# Crystals that contain titanium: calculated volume per atom and density

For 8 crystals that contain titanium, we calculated the volume per atom and density with BLYP+D4, using VASP 6.6.1, and the results are collected in the table below. Unlike the other columns, the mean atomic mass comes from the formula rather than from the calculations.

```json
[
  {"crystal": "TiB2", "structure": "P6/mmm", "volume per atom (Å³)": 8.3, "density (g/cm³)": 4.7, "mean atomic mass (u)": 23.16},
  {"crystal": "TiO2", "structure": "I4_1/amd", "volume per atom (Å³)": 11.6, "density (g/cm³)": 3.8, "mean atomic mass (u)": 26.62},
  {"crystal": "TiC", "structure": "rock salt", "volume per atom (Å³)": 10.1, "density (g/cm³)": 4.9, "mean atomic mass (u)": 29.94},
  {"crystal": "TiSi2", "structure": "Fddd", "volume per atom (Å³)": 14.0, "density (g/cm³)": 4.1, "mean atomic mass (u)": 34.68},
  {"crystal": "TiCo", "structure": "CsCl type", "volume per atom (Å³)": 13.1, "density (g/cm³)": 6.8, "mean atomic mass (u)": 53.40},
  {"crystal": "TiCo3", "structure": "Cu3Au type", "volume per atom (Å³)": 11.3, "density (g/cm³)": 8.3, "mean atomic mass (u)": 56.17},
  {"crystal": "TiTe", "structure": "rock salt", "volume per atom (Å³)": 22.6, "density (g/cm³)": 6.4, "mean atomic mass (u)": 87.73},
  {"crystal": "TiTe2", "structure": "CdI2 type", "volume per atom (Å³)": 27.2, "density (g/cm³)": 6.2, "mean atomic mass (u)": 101.02}
]
```

The values of the density span from 3.8 g/cm³, found for TiO2, to 8.3 g/cm³, found for TiCo3. In general, the mean atomic mass is higher where the density is higher, although the trend is not strict. An exception is TiCo: its density is higher than that of TiTe2 (6.8 g/cm³ against 6.2 g/cm³), yet its mean atomic mass is lower (53.40 u against 101.02 u). The lower density of TiTe2 compared with TiCo, despite its heavier atoms, follows from its volume per atom of 27.2 Å³, which exceeds the 13.1 Å³ of TiCo.